Calculations with B3LYP in VASP 6.6.1 supplied the minimum direct gaps shown here for 12 crystals that contain oxygen. All crystal structures had been relaxed with PBE before these calculations. Only the formula is needed for the mean atomic mass, so it is not a result of the calculations.

```
crystal	mean atomic mass (u)	minimum direct gap (eV)
HfPbO3 (cubic perovskite)	86.7	4.01
La2LuYO6 (Pm)	63.8	6.06
SrSn2PbO6 (Pmm2)	62.8	3.68
PbTiO3 (cubic perovskite)	60.6	3.13
BaZr2SnO6 (P4/mmm)	53.4	4.67
Ba2ZrTiO6 (P4mm)	51.0	4.21
TiSn3O8 (I-42m)	44.3	3.58
MgGeSn2O6 (R3)	43.0	3.63
ScInO3 (P6_3/mmc)	41.6	4.06
RbHO (P2_1/m)	34.2	4.93
ScAlCu2O4 (P2/m)	32.9	3.97
ScAlCu2O4 (P-3m1)	32.9	4.13
```

La2LuYO6 has the largest minimum direct gap in the table, at 6.06 eV, and PbTiO3 the smallest, at 3.13 eV. Between mean atomic mass and minimum direct gap, the table shows no evident link.

Similar mean atomic mass need not mean similar minimum direct gap: La2LuYO6 (63.8 u, 6.06 eV) and SrSn2PbO6 (62.8 u, 3.68 eV) show this. The 3 crystals that contain lead have a mean minimum direct gap of 3.61 eV, the others one of 4.36 eV. These calculations leave open whether each crystal can be made. Some are known only on paper.